## Crystals of space group R3m and their calculated Young's modulus, transverse speed of sound and bulk modulus

Using UPET with PET-OMAD-S, we computed the Young's modulus, transverse speed of sound and bulk modulus of 10 crystals of space group R3m, and the table reports the results.

```
crystal,Young's modulus (GPa),transverse speed of sound (km/s),bulk modulus (GPa)
In3Au2Sn,34.4,1.10,67.66
CdSnTeSe,43.4,1.53,51.80
AlInBiAs,54.5,1.88,46.68
Ga2In2Sb3As,56.6,1.98,45.79
Ga2In5P7,85.7,2.68,68.20
Ga5As2PN2,105.0,2.74,91.15
LiSiGe,67.7,2.99,34.26
Si5Ge4Sn,94.5,3.01,71.16
InBP2,113.3,3.18,88.00
ScNbCS,240.2,4.21,157.54
```

The values of the Young's modulus span a range between In3Au2Sn, at 34.4 GPa, and ScNbCS, at 240.2 GPa. As a rule, though not without exceptions, the crystals with the higher transverse speeds of sound also show the higher Young's moduli. An example that departs from the trend is LiSiGe. Its transverse speed of sound of 2.99 km/s lies above the 2.68 km/s of Ga2In5P7, yet its Young's modulus is lower: 67.7 GPa against 85.7 GPa.